## Calculated change in volume per atom and substitution energy of tin-doped crystals

We compute the change in volume per atom and substitution energy of 11 tin-doped crystals with r2SCAN, using VASP 6.6.1, and collect the results in the table below.

| crystal | crystal structure | defect | change in volume (%) | substitution energy (eV) |
|---|---|---|---|---|
| GaIn5N6 | P31m | Sn-doped, cell of 36 atoms | 0.451 | 0.67 |
| GaIn2Sb2As | P3m1 | Sn-doped, cell of 24 atoms | -0.255 | 0.80 |
| TiAl6Mo | C2/m | Sn-doped, cell of 24 atoms | 2.066 | 1.35 |
| MoSi2 | P6_222 | Sn-doped, cell of 27 atoms | 3.799 | 7.14 |
| AlGaSbAs | Pmm2 | Sn-doped, cell of 32 atoms | 2.021 | 1.18 |
| Zn3P2 | Ia-3 | Sn-doped, cell of 40 atoms | 2.153 | 1.92 |
| PbO2 | P4_2/mnm | Sn-doped, cell of 24 atoms | -1.960 | -2.55 |
| Hf4CoIr3Sb4 | P-43m | Sn-doped, cell of 24 atoms | 0.268 | 0.80 |
| CoSi | P2_13 | Sn-doped, cell of 32 atoms | 2.935 | 2.62 |
| Ga2InN3 | P6_3mc | Sn-doped, cell of 36 atoms | 2.402 | 2.20 |
| Sc4AlN5 | I4/m | Sn-doped, cell of 30 atoms | 0.139 | 5.43 |

A larger change in volume per atom mostly goes with a higher substitution energy in this set. One exception is Sn-doped TiAl6Mo: its change in volume per atom is larger than that of Sn-doped Sc4AlN5 (2.066 % against 0.139 %), yet its substitution energy is lower (1.35 eV against 5.43 eV). Of all entries, Sn-doped MoSi2 shows the highest substitution energy, at 7.14 eV, while Sn-doped PbO2 shows the lowest substitution energy, at -2.55 eV.

All defects are neutral, and their energies refer to atoms exchanged with the pure elements.